For 10 films that contain silicon I calculated the mean nearest-neighbour distance and surface energy with PET-OMAD-S, using UPET. The results are in the table below.

```
crystal         crystal structure    film  mean nearest-neighbour distance (Å)  surface energy (J/m²)
Al4SiC2(11-20)               R-3m   8.9 Å                               2.0345                   1.37
TiSiO4(010)                  Cmmm   9.4 Å                               1.8179                   1.30
TiTaSi2(010)                P-6m2   8.7 Å                               2.5689                   1.94
HfPdSi(001)                  Pnma  11.3 Å                               2.5360                   2.36
Si3Ge4C(11-20)               P3m1   3.8 Å                               2.1667                   0.82
Si2C(010)                    C2/m   4.8 Å                               1.7312                   1.57
Si3C(11-20)                   R3m   6.8 Å                               1.9833                   1.05
NbWSi4(100)                  C2/m   8.0 Å                               2.5725                   2.14
ZrTiSi2(100)               P2_1/m   5.1 Å                               2.5621                   1.93
PtSi(100)                    Pnma  14.0 Å                               2.3964                   1.62
```

On the whole, surface energy rises with mean nearest-neighbour distance in this table, with some exceptions. One case against the trend: for Si3Ge4C(11-20) the mean nearest-neighbour distance is 2.1667 Å and the surface energy is 0.82 J/m², for Si2C(010) the mean nearest-neighbour distance is 1.7312 Å and the surface energy is 1.57 J/m². The larger mean nearest-neighbour distance here comes with the lower surface energy. Surface energy ranges from 0.82 J/m² for Si3Ge4C(11-20) up to 2.36 J/m² for HfPdSi(001). Of the entries, 4 contain carbon. Their mean surface energy is 1.20 J/m², while the other crystals come to 1.88 J/m².